Crystals that contain phosphorus: volume per atom, density, band gap and formation energy

Listed below are the volume per atom, density, band gap and formation energy of 10 crystals that contain phosphorus. The numbers come from calculations with PBEsol+D3(BJ) as the method and GPAW 26.7.0 as the code. As is usual for PBEsol+D3(BJ), the calculated band gaps are likely to be smaller than measured ones. Calculations of this kind do not show whether all of these crystals can be made, and some of them exist only on paper.

```
crystal              volume per atom (Å³)  density (g/cm³)  band gap (eV)  formation energy (eV/atom)
BP (NiAs type)                        9.9             3.52           0.00                        0.63
Al2GaP2N (P3m1)                      16.6             3.33           0.00                       -0.49
AlP (zinc blende)                    20.1             2.40           1.41                       -0.51
Ga3AsP2 (P-4m2)                      20.9             4.59           1.29                       -0.31
GaInP2 (P-4m2)                       22.3             4.59           1.04                       -0.24
Ga4SbAsP2 (Amm2)                     22.4             4.97           0.19                       -0.21
AlGaIn2AsP3 (Cm)                     22.8             4.50           1.06                       -0.26
AlGaIn2As2P2 (Cmm2)                  23.4             4.77           0.82                       -0.24
AlGaIn2As3P (Cm)                     24.0             5.03           0.63                       -0.22
RbCaInP2 (P-4m2)                     31.6             3.17           0.93                       -0.50
```

The highest density in this set belongs to AlGaIn2As3P (5.03 g/cm³) and the lowest to AlP (2.40 g/cm³). The density and the formation energy move mostly in the same direction: a higher density usually goes with a higher formation energy. Compare AlGaIn2As2P2 with BP: although AlGaIn2As2P2 has the higher density, 4.77 g/cm³ as opposed to 3.52 g/cm³, its formation energy (-0.24 eV/atom) is lower than that of BP (0.63 eV/atom). If only the 7 crystals that contain gallium are taken, the mean density is 4.54 g/cm³. For the crystals that remain it is 3.03 g/cm³.